## Densities of states at the Fermi level for crystals that contain palladium

The data cover 6 crystals that contain palladium. Their densities of states at the Fermi level were computed in CP2K at the PBE level. Before these calculations, all structures were relaxed with PBEsol. The mean atomic mass is not a result of the calculations. It follows from the formula.

```
crystal,structure,mean atomic mass (u),DOS at the Fermi level (states/eV per atom)
GaPd2,P-62m,94.19,0.38
CuAuPd,P2/m,122.31,0.33
PdPtSiGe,Pm,100.55,0.26
PdSi,I4/mcm,67.25,0.24
PdSi,Pnma,67.25,0.23
CoPd2Si6,Immm,48.92,0.19
```

The density of states at the Fermi level ranges from 0.19 states/eV per atom for CoPd2Si6 to 0.38 states/eV per atom for GaPd2. As a rule, a higher mean atomic mass comes with a higher density of states at the Fermi level. The trend is clear but not strict. CuAuPd and GaPd2 go against this tendency. CuAuPd has the higher mean atomic mass of the two (122.31 u against 94.19 u). Yet its density of states at the Fermi level is lower (0.33 states/eV per atom against 0.38 states/eV per atom).